Calculated minimum direct gap, lattice parameter a, density and formation energy of crystals of space group I4mm that contain oxygen

For 6 crystals of space group I4mm that contain oxygen, the table reports the minimum direct gap, lattice parameter a, density and formation energy as calculated with LDA in GPAW.

| crystal | minimum direct gap (eV) | a (Å) | density (g/cm³) | formation energy (eV/atom) |
|---|---|---|---|---|
| WSnO5 | 2.5 | 5.23 | 5.1 | -2.025 |
| ZrWO5 | 1.3 | 5.23 | 4.5 | -2.863 |
| TiWO5 | 0.6 | 5.08 | 4.4 | -2.689 |
| LuYMgO4 | 3.2 | 3.69 | 7.5 | -3.422 |
| LuMgAlO4 | 2.1 | 3.69 | 6.6 | -2.743 |
| LuMgScO4 | 3.0 | 3.68 | 6.8 | -3.272 |

The table places LuYMgO4 at the top in density with 7.5 g/cm³ and TiWO5 at the bottom with 4.4 g/cm³. The minimum direct gap and the density mostly rise together: a larger minimum direct gap usually comes with a higher density.

One exception involves WSnO5 and LuMgAlO4. The minimum direct gap of WSnO5 (2.5 eV) exceeds that of LuMgAlO4 (2.1 eV), while its density (5.1 g/cm³) is lower than that of LuMgAlO4 (6.6 g/cm³). The 3 crystals that contain lutetium have a mean density of 7.0 g/cm³, the others a mean of 4.7 g/cm³.